Table of calculated electron affinity, band gap and ionisation energy: films with (11-20) faces

The table lists the electron affinity, band gap and ionisation energy of 9 films with (11-20) faces, calculated with PBEsol in SIESTA 5.4.2. All calculations use structures relaxed beforehand with r2SCAN.

| crystal | crystal structure | film | electron affinity (eV) | band gap (eV) | ionisation energy (eV) |
|---|---|---|---|---|---|
| AlGa3InP5(11-20) | R3m | 5.9 Å | 4.901 | 0.518 | 5.42 |
| InAlN2(11-20) | R3m | 9.9 Å | 4.152 | 0.939 | 5.09 |
| Ga2In3Sb2As3(11-20) | R3m | 8.6 Å | 3.833 | 0.902 | 4.73 |
| ScInO3(11-20) | P3m1 | 8.4 Å | 3.715 | 2.099 | 5.81 |
| In5P3N2(11-20) | R3m | 3.9 Å | 3.687 | 1.633 | 5.32 |
| Zn4HgTe5(11-20) | R3m | 8.7 Å | 3.587 | 1.653 | 5.24 |
| GaInP2(11-20) | R3m | 4.0 Å | 3.518 | 1.913 | 5.43 |
| Al2CO(11-20) | P-6m2 | 3.5 Å | 3.193 | 2.350 | 5.54 |
| Tl3AsSe3(11-20) | R3m | 4.9 Å | 2.510 | 1.840 | 4.35 |

The electron affinity ranges from 2.510 eV for Tl3AsSe3(11-20) to 4.901 eV for AlGa3InP5(11-20). Crystals with a larger band gap mostly have a smaller electron affinity. ScInO3(11-20) departs from this tendency: its band gap is larger than that of Zn4HgTe5(11-20) (2.099 eV against 1.653 eV), yet its electron affinity is larger (3.715 eV against 3.587 eV).